### Calculated work function and mean nearest-neighbour distance for a set of films that contain molybdenum

The following table reports calculated values of the work function and mean nearest-neighbour distance for 10 films that contain molybdenum, obtained at the PBEsol level in VASP 6.6.1.

| crystal | crystal structure | film | work function (eV) | mean nearest-neighbour distance (Å) |
|---|---|---|---|---|
| Ni3Mo2P(10-10) | P6_3/mmc | 4.1 Å | 4.599 | 2.3178 |
| VMo3(010) | Cmmm | 6.6 Å | 4.827 | 2.6104 |
| CoNiMoSi3(11-20) | R3m | 7.5 Å | 4.721 | 2.2919 |
| W3Mo2(010) | Fmmm | 6.7 Å | 4.896 | 2.6659 |
| Ta2MoCN2(010) | Amm2 | 9.1 Å | 4.446 | 2.0179 |
| MoP(11-20) | WC type | 11.2 Å | 4.621 | 2.4079 |
| RuMo(100) | C2 | 14.0 Å | 4.359 | 2.5743 |
| TaMoC2(100) | Imm2 | 7.4 Å | 4.128 | 2.1101 |
| Ta3Mo2(010) | Fmmm | 6.9 Å | 4.830 | 2.7245 |
| TiMo(010) | Cmmm | 11.6 Å | 4.696 | 2.6414 |

Taken together, the entries show the work function growing with the mean nearest-neighbour distance in most cases, so that a larger mean nearest-neighbour distance mostly goes with a larger work function. One pair that goes against it is RuMo(100) and CoNiMoSi3(11-20). Although RuMo(100) has the larger mean nearest-neighbour distance, 2.5743 Å compared with 2.2919 Å, its work function of 4.359 eV is smaller than the 4.721 eV of CoNiMoSi3(11-20).